Computed effective hole mass, effective electron mass and bulk modulus for crystals that contain lead

Here are the effective hole mass, effective electron mass and bulk modulus of 12 crystals that contain lead, as obtained from LDA calculations with GPAW. The calculations do not settle whether each of these crystals can be made. Some are paper structures only.

| crystal | structure | hole mass (mₑ) | electron mass (mₑ) | bulk modulus (GPa) |
|---|---|---|---|---|
| PbTe | rock salt | 0.08 | 0.118 | 49.16 |
| RbPbI3 | cubic perovskite | 0.08 | 0.125 | 20.03 |
| CsPbI3 | cubic perovskite | 0.08 | 0.126 | 20.50 |
| CsPbBr3 | cubic perovskite | 0.10 | 0.162 | 25.42 |
| CsPbBr2Cl | P4/mmm | 0.11 | 0.166 | 26.94 |
| CsPbCl3 | cubic perovskite | 0.14 | 0.218 | 29.74 |
| HfPdPb | half-Heusler | 0.43 | 0.484 | 137.20 |
| Ca2ZrPbO6 | P4/mmm | 0.75 | 0.333 | 161.97 |
| Sr2ZrPbO6 | P4/mmm | 0.81 | 0.323 | 159.61 |
| WMoPb2O8 | I-4 | 1.27 | 0.993 | 84.60 |
| BaW2PbO8 | I-4 | 2.19 | 1.050 | 78.22 |
| Hg3PbF8 | Pm-3m | 2.34 | 6.693 | 112.57 |

There is a tendency for the bulk modulus to be higher where the effective hole mass is larger. BaW2PbO8 has a larger effective hole mass than HfPdPb (2.19 mₑ vs. 0.43 mₑ), yet the bulk modulus of BaW2PbO8 is lower: 78.22 GPa vs. 137.20 GPa. The extremes of the bulk modulus are Ca2ZrPbO6 at 161.97 GPa and RbPbI3 at 20.03 GPa.